Table of density, formation energy and volume per atom for crystals of three elements

For 8 crystals of three elements, the density, formation energy and volume per atom were calculated with SevenNet-l3i5+D3(BJ), using SevenNet 0.13.0, and are given in the following table. Mean atomic masses are included for reference. They are fixed by the formula and are not calculated quantities.

```
crystal,density (g/cm³),formation energy (eV/atom),volume per atom (Å³),mean atomic mass (u)
Sb2CO5 (Imm2),5.541,-1.20,12.570,41.94
ScInF6 (P-3m1),4.461,-3.20,12.738,34.22
YAlO3 (R-3c),5.337,-3.40,10.199,32.78
Ge5SnN8 (I-4),5.861,-0.08,12.020,42.42
TiSi3O8 (C2),2.179,-2.82,16.521,21.68
ZnGeO3 (R3c),6.323,-1.56,9.770,37.20
Si3SnO8 (P3m1),2.333,-2.32,19.632,27.58
HfGe5N8 (I-4),6.413,-0.34,12.089,46.69
```

The formation energy ranges from −3.40 eV/atom for YAlO3 to −0.08 eV/atom for Ge5SnN8. Crystals with a higher formation energy tend to have a higher mean atomic mass as well. A counterexample is provided by TiSi3O8 and YAlO3. The formation energy is −2.82 eV/atom for TiSi3O8 and −3.40 eV/atom for YAlO3, so that of TiSi3O8 is higher. The mean atomic mass is 21.68 u for TiSi3O8 and 32.78 u for YAlO3, so that of TiSi3O8 is lower. Of the crystals listed, 3 contain germanium. Their mean formation energy is −0.66 eV/atom, while that of the others is −2.59 eV/atom.